A table of formation energy and density of states near the Fermi level for crystals of space group R-3m

For 9 crystals of space group R-3m, the formation energy and density of states near the Fermi level given below were calculated with PBE in CP2K.

| crystal | formation energy (eV/atom) | DOS within 0.2 eV of the Fermi level (states/eV per atom) |
|---|---|---|
| V2SiC | -0.4625 | 1.02 |
| Y2C | -0.3282 | 0.90 |
| LuTaS2 | -1.0347 | 0.69 |
| AgPd | -0.0423 | 0.50 |
| Zn2AuPtGe2 | -0.2590 | 0.35 |
| Li4InAuGe2 | -0.3254 | 0.30 |
| CaZrSb2 | -0.8241 | 0.24 |
| Hf5C2N3 | -1.6107 | 0.23 |
| ZnPbSe2 | -0.4573 | 0.04 |

No crystal in the table exceeds AgPd in formation energy, at -0.0423 eV/atom, and none falls below Hf5C2N3, at -1.6107 eV/atom. Knowing the formation energy of a crystal in this set says little about its density of states near the Fermi level. Although the formation energy is almost equal for the two crystals (-0.4625 eV/atom for V2SiC, -0.4573 eV/atom for ZnPbSe2), they differ clearly in density of states near the Fermi level (1.02 states/eV per atom against 0.04 states/eV per atom).